### A table of substitution energy and density of states near the Fermi level for copper-doped crystals

In this example, the unnamed code and PBEsol were used to calculate the substitution energy and density of states near the Fermi level for 17 copper-doped crystals, and the results are collected in the table below.

```
crystal      crystal structure                      defect  substitution energy (eV)  DOS within 0.4 eV of the Fermi level (states/eV per atom)
Ba3Zn2Au2P4              P-3m1  Cu-doped, cell of 44 atoms                     0.371                                                      0.134
Al6NiPt3                  P3m1  Cu-doped, cell of 30 atoms                     1.847                                                      0.215
CoNi3Si8                  Cmmm  Cu-doped, cell of 24 atoms                     1.970                                                      0.255
Ag                    P6_3/mmc  Cu-doped, cell of 36 atoms                     0.368                                                      0.283
AgAu3               Cu3Au type  Cu-doped, cell of 32 atoms                     0.149                                                      0.290
MnZnS2                  P4/mmm  Cu-doped, cell of 32 atoms                     0.294                                                      0.309
Co2NiIrSi4                  Pm  Cu-doped, cell of 32 atoms                     1.178                                                      0.324
Co3NiSi3Ge                  R3  Cu-doped, cell of 32 atoms                    −0.063                                                      0.338
Sb                        R-3m  Cu-doped, cell of 32 atoms                     1.112                                                      0.351
In2Ag                   I4/mcm  Cu-doped, cell of 24 atoms                     0.179                                                      0.375
ZrTiSi2Ge2                  C2  Cu-doped, cell of 36 atoms                     1.441                                                      0.433
MoN                     P6_3mc  Cu-doped, cell of 32 atoms                     2.519                                                      0.438
TiAg                    P4/nmm  Cu-doped, cell of 32 atoms                     0.220                                                      0.574
In2CoAu2                  P3m1  Cu-doped, cell of 30 atoms                     0.300                                                      0.772
YMgAg                    P-62m  Cu-doped, cell of 27 atoms                     0.346                                                      0.851
Co3NiB2                   Cmmm  Cu-doped, cell of 36 atoms                     0.504                                                      0.942
MnNi9Pt2                  Cmmm  Cu-doped, cell of 24 atoms                     0.362                                                      1.335
```

A quick scan shows that the density of states near the Fermi level ranges from 0.134 states/eV per atom for Cu-doped Ba3Zn2Au2P4 up to 1.335 states/eV per atom for Cu-doped MnNi9Pt2. In this set of crystals, the substitution energy does not tell us much about the density of states near the Fermi level. The two show no clear connection. Compare Cu-doped Ag and Cu-doped MnNi9Pt2: their substitution energy is nearly the same (0.368 eV and 0.362 eV), but their density of states near the Fermi level differs clearly (0.283 states/eV per atom and 1.335 states/eV per atom). Keep in mind that the defects are neutral and that their energies are given for exchange of atoms with the pure elements.